Below are the surface energy and mean nearest-neighbour distance of 11 films that contain aluminium, obtained from PBE calculations in Quantum ESPRESSO.

```
crystal             crystal structure    film  surface energy (J/m²)  mean nearest-neighbour distance (Å)
YAl2InN4(11-20)                  P3m1   8.5 Å                   0.91                               1.9445
Zn2Al5(100)                      C2/m   9.4 Å                   0.80                               2.7353
AlAs(110)                 zinc blende   6.1 Å                   0.76                               2.4666
AlGa3Sb2As2(11-20)               P3m1   6.3 Å                   0.44                               2.5212
YAl3N4(100)                      C2/m   9.9 Å                   1.85                               1.9623
Al3Ga2As3P2(100)                 Imm2   8.0 Å                   0.72                               2.3906
Al3Ag(001)                       C2/m  14.9 Å                   0.76                               2.7897
ScAlAs2(11-20)                   R-3m   3.8 Å                   0.61                               2.4938
AlInSe3(10-10)                    R32   7.8 Å                   0.05                               2.4580
AlFeF5(100)                      Immm   9.0 Å                   0.61                               1.8280
TiAl(110)                      P4/mmm   6.0 Å                   1.70                               2.7942
```

TiAl(110) has the largest mean nearest-neighbour distance in the table, at 2.7942 Å, and AlFeF5(100) the smallest, at 1.8280 Å. Ranked by mean nearest-neighbour distance, the crystals show no orderly sequence in surface energy. YAl2InN4(11-20) and YAl3N4(100) are almost alike in mean nearest-neighbour distance, at 1.9445 Å and 1.9623 Å, while their values of surface energy, 0.91 J/m² and 1.85 J/m², are well apart.